### Table of change in volume per atom and density of states near the Fermi level for point defects in crystals that contain molybdenum

For this report I calculated the change in volume per atom and density of states near the Fermi level of 16 point defects in crystals that contain molybdenum with r2SCAN+SOC, using the unnamed code, and the results are collected in the table.

```
crystal     crystal structure                      defect  change in volume (%)  DOS within 0.4 eV of the Fermi level (states/eV per atom)
TaMoN                  P4/nmm                    6.25% As                   2.7                                                      0.278
VMoB4                    Pmmm  Nb-doped, cell of 24 atoms                   2.2                                                      0.429
W4MoN5                   Amm2                    12.5% Zr                   1.7                                                      0.472
MoSi2                  I4/mmm  Ge-doped, cell of 27 atoms                   0.7                                                      0.096
Nb2AlMo2C3           P6_3/mmc                    16.7% Cd                   0.6                                                      0.416
Mo3Sn                   Pm-3n  Bi-doped, cell of 32 atoms                   0.6                                                      0.564
MoN                  P6_3/mmc  Zr-doped, cell of 72 atoms                   0.6                                                      0.383
BaMoO3       cubic perovskite  Cs-doped, cell of 40 atoms                   0.1                                                      0.374
PtMo3                   Pm-3n  Pd-doped, cell of 32 atoms                  -0.1                                                      0.962
Al5Mo                    R-3c   V-doped, cell of 48 atoms                  -0.2                                                      0.236
Zr3WMo2N6                  R3                    16.7% Hf                  -0.3                                                      0.248
GaMo2C               P6_3/mmc  Si-doped, cell of 32 atoms                  -0.4                                                      0.539
Ru3Mo                P6_3/mmc                       25% V                  -0.9                                                      0.995
Mo5B6                    Cmmm                       10% V                  -1.1                                                      0.375
InMo6As                  Pm-3  Si-doped, cell of 32 atoms                  -1.5                                                      0.508
TaW2Mo2C5                P3m1                      25% Mn                  -2.2                                                      0.328
```

I could not find any clear relation between the change in volume per atom and the density of states near the Fermi level in this table. I found the highest density of states near the Fermi level for Ru3Mo with 25% V, at 0.995 states/eV per atom, while the lowest belongs to Ge-doped MoSi2, at 0.096 states/eV per atom.